The table covers 10 crystals of space group Pmm2 that contain silicon. Their lattice parameter c and formation energy were obtained from calculations with MS2 in VASP.

| crystal | c (Å) | formation energy (eV/atom) |
|---|---|---|
| ZrSiC2 | 6.284 | 0.4533 |
| TaSiC2 | 6.184 | 0.5176 |
| NbWSiGe | 5.502 | −0.0758 |
| Nb2W2Si3Ge | 5.416 | −0.0853 |
| Ta2W2Si3Ge | 5.224 | −0.0348 |
| Ti2TaMoSi4 | 4.872 | −0.2968 |
| Ti2W2Si3Ge | 4.780 | −0.2003 |
| Ni2SiGe | 4.746 | −0.2807 |
| Ti2NbMoSi4 | 4.688 | −0.3156 |
| TiNbSiGe | 4.634 | −0.4129 |

The lattice parameter c follows the formation energy in most cases: a higher formation energy, a larger lattice parameter c. TaSiC2 and ZrSiC2 do not follow this: TaSiC2 has the higher formation energy (0.5176 eV/atom against 0.4533 eV/atom), but its lattice parameter c is smaller (6.184 Å against 6.284 Å). The largest lattice parameter c belongs to ZrSiC2 and the smallest lattice parameter c to TiNbSiGe.

Whether every crystal here can be synthesised is not established by the calculations, and some are purely hypothetical.